### Crystals that contain silver: effective electron mass, mean nearest-neighbour distance and effective hole mass

The table lists 13 crystals that contain silver with their effective electron mass, mean nearest-neighbour distance and effective hole mass. I calculated all values with r2SCAN+D3(BJ) in VASP.

| crystal | electron mass (mₑ) | mean nearest-neighbour distance (Å) | hole mass (mₑ) |
|---|---|---|---|
| Cs2AgBiBr6 (Fm-3m) | 0.293 | 3.032 | 0.38 |
| LiAg3Cl4 (Pm-3m) | 0.300 | 2.725 | 0.76 |
| LiAgCl2 (P4/mmm) | 0.319 | 2.687 | 0.63 |
| AgBiSCl2 (Cmcm) | 0.385 | 2.641 | 0.87 |
| Li3AgCl4 (Pm-3m) | 0.345 | 2.631 | 0.57 |
| CsAgO (Cmcm) | 0.949 | 2.354 | 0.71 |
| Cs2AgAuO2 (C2/m) | 0.922 | 2.349 | 0.59 |
| Cs2AgAuO2 (Amm2) | 0.954 | 2.347 | 0.61 |
| AgBiP2Se6 (R-3) | 0.254 | 2.323 | 1.39 |
| ScAgP2S6 (P-31c) | 2.335 | 2.154 | 2.20 |
| Ag2TeO3 (Pma2) | 0.718 | 2.081 | 1.54 |
| MgAg2F12 (P-4m2) | 0.901 | 1.929 | 4.35 |
| AgNO2 (Imm2) | 1.679 | 1.509 | 1.61 |

For mean nearest-neighbour distance, the range runs from 1.509 Å for AgNO2 up to 3.032 Å for Cs2AgBiBr6. On the whole, a larger effective hole mass mostly comes with a smaller mean nearest-neighbour distance here. I note an exception in LiAg3Cl4 and Cs2AgAuO2 (C2/m). The effective hole mass is 0.76 mₑ for LiAg3Cl4 and 0.59 mₑ for Cs2AgAuO2 (C2/m), and the mean nearest-neighbour distance is 2.725 Å and 2.349 Å, so the mean nearest-neighbour distance of LiAg3Cl4 is larger. AgBiSCl2 compared with Cs2AgAuO2 (Amm2) is a further case. Its effective hole mass is larger (0.87 mₑ vs. 0.61 mₑ), and its mean nearest-neighbour distance is nevertheless larger (2.641 Å vs. 2.347 Å).